### Computed band gap and transverse speed of sound for crystals that contain yttrium

Using PBE in VASP 6.6.1, we calculated the band gap and transverse speed of sound of 12 crystals that contain yttrium, and the results are collected in the table below. The figure for mean atomic mass is no product of the calculations: the formula fixes it.

| crystal | structure | band gap (eV) | mean atomic mass (u) | transverse speed of sound (km/s) |
|---|---|---|---|---|
| YRuBi | half-Heusler | 0.000 | 132.99 | 1.935 |
| YZr3 | Cu3Au type | 0.000 | 90.64 | 2.138 |
| YAlIn2 | P4/mmm | 0.000 | 86.38 | 2.254 |
| LuYTa2O8 | P2 | 4.146 | 62.81 | 2.322 |
| YInN2 | P3m1 | 0.584 | 57.94 | 2.606 |
| LuYO3 | R3c | 4.545 | 62.37 | 3.074 |
| YTiO3 | cubic perovskite | 0.000 | 36.95 | 3.357 |
| YGaO3 | P6_3/mmc | 2.487 | 41.33 | 3.614 |
| Y4P3N | Pm-3m | 0.000 | 57.82 | 3.815 |
| YAl2InO6 | R3 | 3.222 | 35.37 | 3.822 |
| LuYN2 | P4/mmm | 0.224 | 72.97 | 3.915 |
| YSc2AlN4 | P2/m | 0.310 | 32.73 | 5.211 |

Where the mean atomic mass is higher, the transverse speed of sound is usually lower. The trend is not without exceptions. The mean atomic mass of LuYN2 is higher than that of YTiO3, 72.97 u compared with 36.95 u, but the transverse speed of sound of LuYN2 is higher: 3.915 km/s against 3.357 km/s. The 4 crystals that contain nitrogen have a mean transverse speed of sound of 3.887 km/s, against 2.814 km/s for the rest. The transverse speed of sound spans the range from 1.935 km/s for YRuBi to 5.211 km/s for YSc2AlN4.